## Table of electronic permittivity, density and volume per atom for crystals that contain oxygen

The electronic permittivity, density and volume per atom in this table were calculated for 11 crystals that contain oxygen with PBEsol. The calculations were run in VASP.

| crystal | structure | electronic relative permittivity | density (g/cm³) | volume per atom (Å³) |
|---|---|---|---|---|
| B6O | R-3m | 5.8 | 2.6 | 7.292 |
| YGaO3 | P6_3/mmc | 4.2 | 5.6 | 12.285 |
| KTaO3 | Cmmm | 4.9 | 6.7 | 13.349 |
| CaZnO2 | C2/m | 4.5 | 4.9 | 11.737 |
| Zr3TiO8 | I-42m | 5.8 | 5.7 | 10.926 |
| LiLaTi2O6 | I-42m | 6.7 | 5.0 | 11.139 |
| BaW2PbO8 | I-4 | 4.3 | 7.4 | 15.738 |
| KNaI2O8 | R-3m | 2.8 | 3.6 | 17.029 |
| SrHfO3 | Cmcm | 4.4 | 7.8 | 13.444 |
| Nb2GaInO8 | P2 | 5.4 | 6.1 | 11.331 |
| ZrHf2TiO8 | Imm2 | 5.5 | 7.2 | 11.937 |

At 6.7, the electronic permittivity of LiLaTi2O6 is the highest listed here. The lowest value, 2.8, is that of KNaI2O8. In general, the volume per atom tends to be smaller where the electronic permittivity is higher, though not in every case. For SrHfO3 (electronic permittivity 4.4, volume per atom 13.444 Å³) and YGaO3 (electronic permittivity 4.2, volume per atom 12.285 Å³), the tendency fails: the higher electronic permittivity belongs to SrHfO3, yet its volume per atom is larger. For the 3 crystals in the table that contain titanium, the mean electronic permittivity comes to 6.0. The remaining crystals have a mean of 4.5.